The mean nearest-neighbour distance, Poisson's ratio, density and Debye temperature of 9 elemental crystals were calculated with PW91 in SIESTA and are tabulated below.

```
crystal      mean nearest-neighbour distance (Å)  Poisson's ratio  density (g/cm³)  elastic Debye temperature (K)
Ir (fcc)                                    2.74           0.2493             21.9                         414.78
Ti (P6/mmm)                                 2.71           0.2757              4.6                         473.18
Zr (P6/mmm)                                 2.99           0.3023              6.6                         306.25
Co (fcc)                                    2.49           0.3040              9.0                         498.68
Ni (fcc)                                    2.48           0.3054              9.0                         498.78
Ti (fcc)                                    2.91           0.3559              4.6                         354.67
Pd (hcp)                                    2.77           0.3915             11.5                         248.43
Au (fcc)                                    2.95           0.4220             17.9                         147.72
Nb (bcc)                                    2.87           0.4395              8.5                         207.92
```

Ir has the lowest Poisson's ratio (0.2493), and Nb the highest (0.4395). In most cases the Debye temperature is lower where the Poisson's ratio is higher. The tendency does not hold for Ni and Ir: the Poisson's ratio of Ni is higher (0.3054 against 0.2493), while its Debye temperature is higher (498.78 K against 414.78 K). The Poisson's ratio of Zr (0.3023) is close to that of Ni (0.3054), while the Debye temperature is 306.25 K and 498.78 K respectively.